### Formation energy and density of states near the Fermi level, calculated for crystals of four elements

Using rev-vdW-DF2 in CP2K, the formation energy and density of states near the Fermi level were calculated for 14 crystals of four elements, and the results are tabulated below.

```
crystal     structure  formation energy (eV/atom)  DOS within 0.2 eV of the Fermi level (states/eV per atom)
Si3Ge2PbC2       P3m1                       0.247                                                       0.19
Si2Ge2SnC        P3m1                       0.304                                                       0.26
ZrWSnSe6         P3m1                      −0.584                                                       0.24
Si4Ge2SnC3        R3m                       0.124                                                       0.22
Cd2SnTe2Se       P3m1                      −0.362                                                       0.14
ZrHfTaSi           Pm                      −0.268                                                       0.90
WMoSb2I2        P-6m2                       0.433                                                       1.22
Hg2SnTe2Se       P3m1                      −0.164                                                       0.27
LiAuB2C2        P-3m1                      −0.005                                                       0.26
AgAuB2C2        P-3m1                       0.304                                                       0.22
TaNbWSi6         Fmm2                      −0.322                                                       0.26
NbAlBi2Cl2       P2/m                      −0.389                                                       0.69
HfTiMo2Si4       Pmm2                      −0.312                                                       0.53
TiTaVGe3         Imm2                      −0.071                                                       0.83
```

The data show no evident relation between the density of states near the Fermi level and the formation energy. Of the entries, 5 contain carbon. Their mean formation energy is 0.195 eV/atom, compared with −0.227 eV/atom for the others. Values of formation energy range from −0.584 eV/atom for ZrWSnSe6 to 0.433 eV/atom for WMoSb2I2.